Maximum atomic spin moment, outward shift of the neighbours and maximum shift of a host atom for a set of point defects in crystals that contain scandium

The table below lists the maximum atomic spin moment, outward shift of the neighbours and maximum shift of a host atom of 11 point defects in crystals that contain scandium, all calculated with PBEsol in Quantum ESPRESSO.

| crystal | crystal structure | defect | max. spin moment of an atom (μB) | mean outward shift of neighbours (Å) | max. shift of a host atom (Å) |
|---|---|---|---|---|---|
| ScIn2Cu3O6 | C2/m | Cu vacancy (site 1 of 2), cell of 35 atoms | 0.11 | 0.03 | 0.13 |
| Sc2Al3GaN6 | Cm | Sc vacancy (site 1 of 2), cell of 35 atoms | 0.49 | 0.04 | 0.21 |
| ScAlCdO4 | R3m | Cd vacancy, cell of 27 atoms | 0.36 | 0.05 | 0.18 |
| Sc3AlIn3N7 | Cm | Sc vacancy (site 2 of 3), cell of 27 atoms | 0.33 | 0.15 | 0.21 |
| Sc2AlGaO6 | R3 | Sc vacancy (site 1 of 2), cell of 39 atoms | 0.35 | 0.18 | 0.21 |
| ScInCu2O4 | P-3m1 | In vacancy, cell of 31 atoms | 0.22 | 0.18 | 0.30 |
| ScAl2InO6 | R3 | Al vacancy (site 2 of 2), cell of 39 atoms | 0.31 | 0.19 | 0.33 |
| Sc2SO2 | P6_3/mmc | Sc vacancy, cell of 29 atoms | 0.15 | 0.19 | 0.20 |
| ScInO3 | R-3 | In vacancy, cell of 39 atoms | 0.46 | 0.20 | 0.27 |
| ScAlB2N4 | Pm | Al vacancy, cell of 31 atoms | 0.20 | 0.23 | 0.41 |
| ScZnInO4 | R3m | In vacancy, cell of 27 atoms | 0.45 | 0.25 | 0.30 |

For these crystals, the maximum atomic spin moment and the maximum shift of a host atom appear to be unrelated. The maximum atomic spin moment ranges from 0.11 μB for the Cu vacancy in ScIn2Cu3O6 to 0.49 μB for the Sc vacancy in Sc2Al3GaN6.